The table lists the Poisson's ratio, mean nearest-neighbour distance and Debye temperature of 13 crystals that contain indium, as calculated with r2SCAN in the unnamed code.

```
crystal,structure,Poisson's ratio,mean nearest-neighbour distance (Å),elastic Debye temperature (K)
Al3InO6,R3,0.2677,1.892,770
Al3InN4,P-43m,0.2674,1.938,706
Y3Sc2InN6,P3m1,0.2312,2.343,633
ScAl2InN4,P3m1,0.3218,1.959,563
MgGaInO4,R3m,0.3249,1.983,511
In2PN,P-4m2,0.3175,2.302,322
In2AsP,R-3m,0.3003,2.775,282
Ga3InSb2As2,Fmm2,0.2485,2.550,276
GaIn3Sb2P2,Cmm2,0.2758,2.555,259
In2SbP,R-3m,0.3216,2.834,232
AlIn2Sb3,Imm2,0.2713,2.728,229
ThInTe,P4/nmm,0.2826,3.166,216
In2AgBiSe2,I-4m2,0.3570,2.703,159
```

The largest mean nearest-neighbour distance in the table is found for ThInTe (3.166 Å), the smallest for Al3InO6 (1.892 Å). In general, the Debye temperature is lower where the mean nearest-neighbour distance is larger. An exception is seen for In2SbP and In2AgBiSe2: In2SbP has the larger mean nearest-neighbour distance of the two (2.834 Å against 2.703 Å), yet its Debye temperature is higher (232 K against 159 K).